Defect formation energy, maximum shift of a host atom and gap between filled and empty levels of point defects in crystals that contain nitrogen

The table below lists 9 point defects in crystals that contain nitrogen. For each crystal it gives the defect formation energy, maximum shift of a host atom and gap between filled and empty levels. All values were calculated with r2SCAN in VASP 6.6.1.

| crystal | crystal structure | defect | defect formation energy (eV) | max. shift of a host atom (Å) | gap between filled and empty levels (eV) |
|---|---|---|---|---|---|
| ScInN2 | P2/m | Sc-on-In antisite (site 1 of 2), cell of 24 atoms | −4.57 | 0.1 | 1.92 |
| Y2ScInN4 | I-4m2 | Y-on-Sc antisite, cell of 32 atoms | 0.19 | 0.1 | 1.24 |
| SiGe3Sn2N8 | Pm | Si-on-Ge antisite (site 1 of 3), cell of 28 atoms | −2.74 | 0.1 | 1.90 |
| AlBN2 | R3m | B-on-Al antisite, cell of 64 atoms | 0.27 | 0.2 | 3.65 |
| AlIn3N4 | Pm | In-on-Al antisite, cell of 32 atoms | 2.70 | 0.2 | 0.67 |
| SiGe4SnN8 | C2/m | N vacancy (next to 3 Ge and 1 Si), cell of 27 atoms | 3.03 | 0.2 | 0.00 |
| BeSiN2 | I-42d | N interstitial, cell of 33 atoms | 6.02 | 0.8 | 1.72 |
| NaH2N | Fddd | Na interstitial, cell of 33 atoms | 0.96 | 1.1 | 0.00 |
| Al6PN5 | Cm | Al vacancy (site 1 of 6), cell of 35 atoms | 2.02 | 2.5 | 0.77 |

Let us start with the defect formation energy. The N interstitial in BeSiN2 has the highest defect formation energy in the table, at 6.02 eV. The Sc-on-In antisite in ScInN2 has the lowest, at −4.57 eV. There is a tendency in the table. Crystals with a higher defect formation energy generally show a larger maximum shift of a host atom. It holds for most crystals, but not necessarily for all.

Not every crystal follows this trend. Compare the N vacancy in SiGe4SnN8 with the Na interstitial in NaH2N. The N vacancy in SiGe4SnN8 has the higher defect formation energy of the two, 3.03 eV against 0.96 eV. Yet its maximum shift of a host atom is smaller, 0.2 Å against 1.1 Å. The same kind of exception appears with the N interstitial in BeSiN2 and the Al vacancy in Al6PN5. With 6.02 eV, the N interstitial in BeSiN2 has the higher defect formation energy of the two, since the Al vacancy in Al6PN5 has 2.02 eV. Its maximum shift of a host atom, however, is smaller. It is 0.8 Å for the N interstitial in BeSiN2 and 2.5 Å for the Al vacancy in Al6PN5. The defect energies are for atoms exchanged with the pure elements. All of the defects are neutral.